**Crystals that contain antimony compared by bulk modulus, mean nearest-neighbour distance and maximum zone-centre phonon frequency without LO shift**

We ran PBE calculations in VASP 6.6.1 for 13 crystals that contain antimony, and the table gives their bulk modulus, mean nearest-neighbour distance and maximum zone-centre phonon frequency without LO shift.

```
crystal,structure,bulk modulus (GPa),mean nearest-neighbour distance (Å),"max. phonon at Γ, no LO shift (cm⁻¹)"
Al3Sb2As,P3m1,53.56,2.589,344.1
GaIn2Sb3,I-4m2,38.96,2.794,191.7
AlGa3Sb2As2,P3m1,53.22,2.546,314.8
K2Pb2SbP,P3m1,19.08,3.063,224.8
AlGa3In2Sb6,P3m1,42.04,2.720,305.2
InSb,P4/mmm,45.29,3.339,80.4
Na3SbSe4,I-43m,19.52,2.739,242.4
In5Sb2As2P,R3m,44.07,2.688,285.8
LiBeSb,P6_3/mmc,38.29,2.621,545.7
GaAlSb2,R3m,47.07,2.694,307.3
CoSb2,Pa-3,97.28,2.581,209.5
Al4SbAs2P,P-42m,64.94,2.473,383.1
CdSb2,Pna2_1,32.30,2.839,173.6
```

In most pairs, the crystal with the larger mean nearest-neighbour distance has the lower maximum zone-centre phonon frequency without LO shift. AlGa3In2Sb6 and CoSb2 go against this. The mean nearest-neighbour distance is 2.720 Å for AlGa3In2Sb6 and 2.581 Å for CoSb2, while the maximum zone-centre phonon frequency without LO shift is 305.2 cm⁻¹ for AlGa3In2Sb6 and 209.5 cm⁻¹ for CoSb2, so AlGa3In2Sb6 has the higher maximum zone-centre phonon frequency without LO shift despite its larger mean nearest-neighbour distance. A close match in mean nearest-neighbour distance does not mean a close maximum zone-centre phonon frequency without LO shift: Al3Sb2As (2.589 Å, 344.1 cm⁻¹) and LiBeSb (2.621 Å, 545.7 cm⁻¹) show this. For the maximum zone-centre phonon frequency without LO shift, the two ends of the table are InSb at 80.4 cm⁻¹ and LiBeSb at 545.7 cm⁻¹.